### Point defects in crystals that contain selenium: change in volume per atom and distance to the site's neighbours

The table lists the change in volume per atom and distance to the site's neighbours of 11 point defects in crystals that contain selenium, all calculated with PBE+D3(BJ) in VASP.

```
crystal,crystal structure,defect,change in volume (%),mean distance to neighbours (Å)
Bi4Se3,R-3m,"Br-doped, +0.8% biaxial strain in the (0001) plane, cell of 28 atoms",0.433,3.189
Bi2Te2Se,R-3m,"25% Sb, −1% biaxial strain in the (0001) plane",-0.275,3.123
BiSe,P-3m1,16.7% Pb,-0.852,3.074
Mo2TeSe3,Pmn2_1,"Sb-doped, cell of 24 atoms",3.434,2.835
Mo2Se3S,P3m1,"25% In, −0.75% biaxial strain in the (0001) plane",3.267,2.770
Zr2HfSeS5,P3m1,"As-doped, cell of 36 atoms",-0.583,2.736
ZrHfSe4,P2_1/m,4.17% P,-1.382,2.532
In4Te2SeS,P3m1,"P-doped, −1% biaxial strain in the (0001) plane, cell of 32 atoms",-1.891,2.519
Mo2TeSe2S,P3m1,25% V,-1.019,2.434
Ga2TeSe,R3m,"P-doped, −0.5% biaxial strain in the (0001) plane, cell of 28 atoms",-2.268,2.371
Mo2SeS3,Pmn2_1,25% Fe,-1.922,2.287
```

The distance to the site's neighbours ranges from 2.287 Å for Mo2SeS3 with 25% Fe up to 3.189 Å for Br-doped Bi4Se3. Crystals with a larger change in volume per atom tend to have a larger distance to the site's neighbours as well. Sb-doped Mo2TeSe3 and Br-doped Bi4Se3 provide a counterexample. The change in volume per atom of Sb-doped Mo2TeSe3 is larger (3.434 % against 0.433 %), but the distance to the site's neighbours of Sb-doped Mo2TeSe3 is smaller (2.835 Å against 3.189 Å). Mo2Se3S with 25% In and Bi2Te2Se with 25% Sb also go against the tendency. With 3.267 % for Mo2Se3S with 25% In and −0.275 % for Bi2Te2Se with 25% Sb, Mo2Se3S with 25% In has the larger change in volume per atom, and yet its distance to the site's neighbours of 2.770 Å is smaller than that of Bi2Te2Se with 25% Sb at 3.123 Å. If we separate the 3 crystals that contain bismuth from the rest, their mean distance to the site's neighbours is 3.129 Å, compared with 2.561 Å for the rest.